**Comparison of mean nearest-neighbour distance and density across crystals of space group Pmm2**

The table below lists the mean nearest-neighbour distance and density of 8 crystals of space group Pmm2, as calculated with EAM in LAMMPS 22 Jul 2025. No calculation is needed for the mean atomic mass, which is determined by the formula of each crystal.

| crystal | mean atomic mass (u) | mean nearest-neighbour distance (Å) | density (g/cm³) |
|---|---|---|---|
| Fe2Co3Ni | 57.9 | 2.50 | 8.6 |
| FeCo2Ni4Cu | 59.0 | 2.50 | 8.8 |
| Fe8Co4Ni3Pd | 60.3 | 2.51 | 8.6 |
| FeCo3Ni3Pt | 75.5 | 2.49 | 11.0 |
| Co3Ni2Pd3 | 76.7 | 2.58 | 10.0 |
| Fe2Ni3PdPt2 | 98.0 | 2.55 | 13.2 |
| CoNiPt2 | 126.9 | 2.52 | 16.5 |
| AuPd3 | 129.1 | 2.77 | 14.0 |

For the 3 crystals that contain platinum, the density averages 13.6 g/cm³. The remaining crystals average 10.0 g/cm³. Crystals with a higher mean atomic mass are generally found to have a higher density as well, although the trend is not followed in every case. Exceptions do occur. For Fe8Co4Ni3Pd, a mean atomic mass of 60.3 u is found together with a density of 8.6 g/cm³, and for FeCo2Ni4Cu, a mean atomic mass of 59.0 u together with a density of 8.8 g/cm³. Thus Fe8Co4Ni3Pd has the higher mean atomic mass, but its density is lower.

The calculations do not decide whether all the crystals can be made, and some of them have not been made at all.